### Copper-doped crystals: distance to the site's neighbours and change in volume per atom

This table contains calculated values of distance to the site's neighbours and change in volume per atom for 10 copper-doped crystals. The calculations used MACE-MPA-0 and were carried out in MACE 0.3.16.

| crystal | crystal structure | defect | mean distance to neighbours (Å) | change in volume (%) |
|---|---|---|---|---|
| GeO2 | rutile | Cu-doped, cell of 24 atoms | 1.9501 | 0.3 |
| SnO2 | P4_2/mnm | Cu-doped, cell of 24 atoms | 2.0174 | −2.3 |
| MgWO4 | P2/c | Cu-doped, cell of 24 atoms | 2.1220 | −0.2 |
| CaH2 | Pnma | Cu-doped, cell of 24 atoms | 2.2771 | −0.9 |
| CaF2 | fluorite | Cu-doped, cell of 24 atoms | 2.3431 | −1.3 |
| CdHgS2 | Cm | Cu-doped, cell of 36 atoms | 2.3433 | −1.9 |
| ZnSe | zinc blende | Cu-doped, cell of 32 atoms | 2.4468 | 0.0 |
| AlNi | CsCl type | Cu-doped, cell of 32 atoms | 2.5281 | −0.3 |
| ZnTe | zinc blende | Cu-doped, cell of 32 atoms | 2.6239 | −0.1 |
| MnPt3 | Cu3Au type | Cu-doped, cell of 32 atoms | 2.7758 | −0.3 |

- The largest value of distance to the site's neighbours is found for Cu-doped MnPt3, the smallest for Cu-doped GeO2. The two values are 2.7758 Å and 1.9501 Å.
- From these data, no systematic connection between distance to the site's neighbours and change in volume per atom can be stated.
- For the subset of 3 crystals that contain oxygen, the average distance to the site's neighbours is 2.0298 Å. The complementary subset averages 2.4769 Å.